We calculated the c-axis Drude plasma energy, basal-plane product of resistivity and mean free path and lattice parameter a of 9 crystals of space group R32. The method was PBE, and the program was VASP. Unlike the other columns, the mean atomic mass is not computed. It is fixed by the composition.

| crystal | mean atomic mass (u) | c-axis Drude plasma energy (eV) | basal-plane product of resistivity and mean free path (×10⁻¹⁶ Ω m²) | a (Å) |
|---|---|---|---|---|
| ZrBe5 | 22.7 | 3.5 | 16.3 | 4.1925 |
| VW2N3 | 76.8 | 6.5 | 7.3 | 4.9208 |
| VMo2N3 | 47.5 | 6.4 | 7.8 | 4.9134 |
| W2MoC3 | 83.3 | 2.6 | 22.9 | 5.0610 |
| Ni3Se2 | 66.8 | 3.1 | 19.2 | 6.0436 |
| Ti3S2 | 41.5 | 1.4 | 41.4 | 5.4353 |
| Ni3S2 | 48.0 | 3.1 | 19.7 | 5.7263 |
| VCr2N3 | 32.8 | 5.2 | 8.8 | 4.6804 |
| V3S2 | 43.4 | 3.0 | 20.4 | 5.1770 |

There is an inverse tendency between c-axis Drude plasma energy and basal-plane product of resistivity and mean free path. Crystals with a higher c-axis Drude plasma energy mostly show a smaller basal-plane product of resistivity and mean free path. In the series VCr2N3 5.2 eV, VMo2N3 6.4 eV, VW2N3 6.5 eV, one element moves down its group. The c-axis Drude plasma energy rises at each step.

Of all crystals listed, VW2N3 has the highest c-axis Drude plasma energy (6.5 eV). Ti3S2 has the lowest c-axis Drude plasma energy (1.4 eV). The 3 crystals that contain nitrogen have a mean c-axis Drude plasma energy of 6.0 eV. For the others, the mean is 2.8 eV.